**Calculated density of states near the Fermi level and maximum atomic spin moment for films that contain boron**

For 12 films that contain boron, we calculated the density of states near the Fermi level and maximum atomic spin moment with r2SCAN, using VASP. The results are given below. Prior to these calculations, the structures were relaxed with PBEsol.

| crystal | crystal structure | film | DOS within 0.2 eV of the Fermi level (states/eV per atom) | max. spin moment of an atom (μB) |
|---|---|---|---|---|
| CrB2(10-11) | P6/mmm | 7.7 Å | 0.380 | 0.86 |
| FeB4(001) | Pnnm | 6.0 Å | 0.190 | 1.11 |
| Cr3W2B10(11-20) | – | 7 Å, W at the surface | 0.363 | 1.88 |
| FeB(001) | Cmcm | 5.9 Å | 0.480 | 2.06 |
| AlFe2B2(100) | Cmmm | 4.3 Å | 0.493 | 2.10 |
| Fe2MoB4(001) | Immm | 12.5 Å | 0.358 | 2.11 |
| Fe3NiB4(001) | – | 8 Å, Ni at the surface | 0.390 | 2.15 |
| FeNiB2(010) | Pmc2_1 | 3.9 Å | 0.408 | 2.20 |
| Fe4B3(001) | C2/c | 7.4 Å | 0.509 | 2.71 |
| FeNiB(110) | Fmmm | 3.6 Å | 0.661 | 2.92 |
| MnB(001) | Pnma | 8.1 Å | 0.497 | 3.15 |
| Mn2B(100) | I4/mcm | 5.0 Å | 0.472 | 3.45 |

A higher density of states near the Fermi level is, in most cases, accompanied by a larger maximum atomic spin moment. FeB(001) departs from this trend. Its density of states near the Fermi level is higher than that of Fe3NiB4(001) (0.480 states/eV per atom against 0.390 states/eV per atom), yet its maximum atomic spin moment is smaller (2.06 μB against 2.15 μB). A further exception involves AlFe2B2(100) and FeNiB2(010): AlFe2B2(100) has the higher density of states near the Fermi level (0.493 states/eV per atom against 0.408 states/eV per atom for FeNiB2(010)), while its maximum atomic spin moment (2.10 μB) is smaller than that of FeNiB2(010) (2.20 μB). Values of the maximum atomic spin moment lie between 0.86 μB, for CrB2(10-11), and 3.45 μB, for Mn2B(100). Although their density of states near the Fermi level is almost equal, at 0.493 states/eV per atom for AlFe2B2(100) and 0.497 states/eV per atom for MnB(001), the two differ clearly in maximum atomic spin moment: 2.10 μB against 3.15 μB.